This table contains 14 crystals that contain zinc. For each, the transverse speed of sound, Young's modulus and Poisson's ratio were calculated with MACE-MPA-0 in MACE.

```
crystal,structure,transverse speed of sound (km/s),Young's modulus (GPa),Poisson's ratio
Zn5BeO6,P31m,3.075,132.99,0.34
Zn2GeO3,C2,2.500,91.21,0.35
ScZnAu6,C2/m,1.081,50.26,0.43
MgZnSnO4,Pmma,3.184,144.03,0.32
LaZn,CsCl type,1.855,56.32,0.29
CaZn2O3,I-4m2,2.450,71.15,0.38
ZnAlPd,half-Heusler,1.348,32.77,0.44
MgHf4ZnO10,Amm2,2.803,150.86,0.31
Zn2Cd2GeSnO8,Pmm2,2.759,127.30,0.34
Zn3CdO4,I-42m,2.403,91.15,0.37
Zn3HgSe4,Cm,1.854,53.14,0.33
ZnTl2SiS4,C2/m,1.552,35.19,0.29
Mg2ZnCdO4,R-3m,3.478,176.63,0.30
Mg6ZnS7,R-3m,3.848,108.62,0.25
```

Ordering the crystals by Young's modulus shows that the transverse speed of sound is generally higher where the Young's modulus is higher. Compared with Mg6ZnS7, MgHf4ZnO10 has a higher Young's modulus (150.86 GPa against 108.62 GPa) but a transverse speed of sound that is lower (2.803 km/s against 3.848 km/s). This pair runs against the tendency. The Young's modulus ranges from 32.77 GPa for ZnAlPd to 176.63 GPa for Mg2ZnCdO4. A mean Young's modulus of 145.03 GPa is found for the 4 crystals that contain magnesium, compared with 74.15 GPa for the rest.